Calculated values of work function and density of states near the Fermi level are given for 7 films that contain gallium. The calculations used MS2 in GPAW 26.7.0. Before the calculations, the structures were relaxed using PBEsol.

```
crystal,crystal structure,film,work function (eV),DOS within 0.2 eV of the Fermi level (states/eV per atom)
Al3GaTl(001),–,"12 Å, Tl at the surface",3.72,0.36
Li3Al2Ga2In(110),–,"9 Å, In at the surface",3.89,0.22
GaBSbN(11-20),P3m1,8.6 Å,4.38,0.07
Ta2AlGa4Tl(100),–,"8 Å, Tl at the surface",4.42,0.55
TaAlGa2(100),–,"8 Å, Al at the surface",4.49,0.48
Ga3Co(100),P4_2/mnm,15.5 Å,4.55,0.46
AlGaIrRu(110),P4mm,4.2 Å,4.83,1.02
```

Of all the entries, AlGaIrRu(110) has the highest density of states near the Fermi level, at 1.02 states/eV per atom. The lowest density of states near the Fermi level, 0.07 states/eV per atom, is found for GaBSbN(11-20). On the whole, the work function rises with the density of states near the Fermi level. Al3GaTl(001) and GaBSbN(11-20) run against this: Al3GaTl(001) has the higher density of states near the Fermi level (0.36 states/eV per atom against 0.07 states/eV per atom), yet its work function is smaller, 3.72 eV against 4.38 eV.